For 13 crystals that contain nitrogen, I give the formation energy, density of states near the Fermi level and mean nearest-neighbour distance below. These are calculated values, obtained with PBEsol as implemented in Quantum ESPRESSO. I took the mean atomic mass from the formula, not from the calculations.

```
crystal           formation energy (eV/atom)  DOS within 0.2 eV of the Fermi level (states/eV per atom)  mean nearest-neighbour distance (Å)  mean atomic mass (u)
V2N (P-31m)                           -1.146                                                      0.535                                 1.97                 38.63
MoN (WC type)                         -0.545                                                      0.527                                 2.16                 54.98
ZrTi2MoN4 (R3m)                       -1.533                                                      0.469                                 2.14                 42.37
NbRuCN (P-6m2)                        -0.101                                                      0.745                                 2.03                 55.00
NbRuN2 (Pmm2)                         -0.419                                                      0.496                                 2.12                 55.50
Ta4N5 (I4/m)                          -1.295                                                      0.170                                 2.10                 88.20
Ta3WN4 (Imm2)                         -1.106                                                      0.287                                 2.20                 97.84
Zr2SN (R-3m)                          -1.772                                                      0.388                                 2.36                 57.13
Ta2Nb3N5 (P-6m2)                      -1.370                                                      0.080                                 2.21                 71.07
Ta2MoCN2 (P-6m2)                      -0.800                                                      0.315                                 2.19                 82.98
TiW3C2N2 (P3m1)                       -0.617                                                      0.366                                 2.16                 81.43
Mn3ZnN (Pm-3m)                        -0.314                                                      0.783                                 2.02                 48.84
InCu2N (R-3m)                          0.489                                                      0.499                                 2.24                 63.98
```

The density of states near the Fermi level is highest for Mn3ZnN and lowest for Ta2Nb3N5, at 0.783 states/eV per atom and 0.080 states/eV per atom respectively. On the whole, a higher density of states near the Fermi level mostly comes with a lower mean atomic mass here. NbRuCN and ZrTi2MoN4 do not fit the tendency. With 0.745 states/eV per atom against 0.469 states/eV per atom, NbRuCN has the higher density of states near the Fermi level, while its mean atomic mass of 55.00 u is higher than the 42.37 u of ZrTi2MoN4. A second exception: Ta3WN4 has the higher density of states near the Fermi level (0.287 states/eV per atom against 0.080 states/eV per atom for Ta2Nb3N5), yet its mean atomic mass is higher (97.84 u against 71.07 u). Averaged over the 4 crystals that contain tantalum, the density of states near the Fermi level is 0.213 states/eV per atom, against 0.534 states/eV per atom for the rest.